Calculated defect formation energy, outward shift of the neighbours and maximum shift of a host atom of point defects in crystals that contain arsenic

Below are the defect formation energy, outward shift of the neighbours and maximum shift of a host atom of 12 point defects in crystals that contain arsenic. These were computed, not measured. We used PBE as run in Quantum ESPRESSO.

| crystal | crystal structure | defect | defect formation energy (eV) | mean outward shift of neighbours (Å) | max. shift of a host atom (Å) |
|---|---|---|---|---|---|
| Al2AsP | Pm | P vacancy (site 1 of 3), cell of 23 atoms | 4.0 | -0.1 | 0.38 |
| Cu4SbAs | P4mm | Cu vacancy (next to 1 As, 4 Cu and 4 Sb), cell of 23 atoms | 0.0 | 0.0 | 0.06 |
| SrPd2As2 | I4/mmm | Pd vacancy, cell of 24 atoms | 0.8 | 0.0 | 0.05 |
| AlAs | zinc blende | As vacancy, cell of 53 atoms | 3.9 | -0.2 | 0.20 |
| GaInAsN | R3m | Ga-on-In antisite, cell of 28 atoms | 0.0 | -0.2 | 0.17 |
| Al3GaAs3P | R3m | Al-on-As antisite (next to 3 Al and 1 Ga), cell of 32 atoms | 2.9 | 0.1 | 0.10 |
| AlIn2AsP2 | Imm2 | Al vacancy, cell of 29 atoms | 4.4 | -0.2 | 0.24 |
| Ga2In2AsP3 | R3m | As vacancy, cell of 31 atoms | 1.8 | -0.2 | 0.36 |
| CdPd5As | P4/mmm | Pd-on-Cd antisite, cell of 28 atoms | 1.2 | 0.0 | 0.04 |
| ZrAs | P6_3/mmc | Zr vacancy, cell of 31 atoms | 0.5 | -0.1 | 0.14 |
| Al3In2Sb4As | R3m | Sb vacancy (site 2 of 4), cell of 29 atoms | 2.9 | -0.5 | 1.66 |
| Al2GaAs2P | P3m1 | P-on-As antisite (next to 4 Al), cell of 24 atoms | -0.3 | -0.1 | 0.07 |

The maximum shift of a host atom ranged from 0.04 Å for the Pd-on-Cd antisite in CdPd5As to 1.66 Å for the Sb vacancy in Al3In2Sb4As. Maximum shift of a host atom and outward shift of the neighbours tended to move in opposite directions. A larger maximum shift of a host atom usually came with a smaller outward shift of the neighbours. Compare the P vacancy in Al2AsP with the Ga-on-In antisite in GaInAsN. The maximum shift of a host atom of the P vacancy in Al2AsP was 0.38 Å, that of the Ga-on-In antisite in GaInAsN was 0.17 Å. The outward shift of the neighbours came to -0.1 Å and -0.2 Å. So the outward shift of the neighbours of the P vacancy in Al2AsP was larger, against the tendency. The same happened with the Al-on-As antisite in Al3GaAs3P and the Cu vacancy in Cu4SbAs. The Al-on-As antisite in Al3GaAs3P had a larger maximum shift of a host atom (0.10 Å for the Al-on-As antisite in Al3GaAs3P, 0.06 Å for the Cu vacancy in Cu4SbAs). But its outward shift of the neighbours was larger, at 0.1 Å compared with 0.0 Å. The 4 crystals that contain indium had a mean maximum shift of a host atom of 0.61 Å. The others averaged 0.13 Å.

The defects carried no charge. Their energies assumed atoms were exchanged with the pure elements.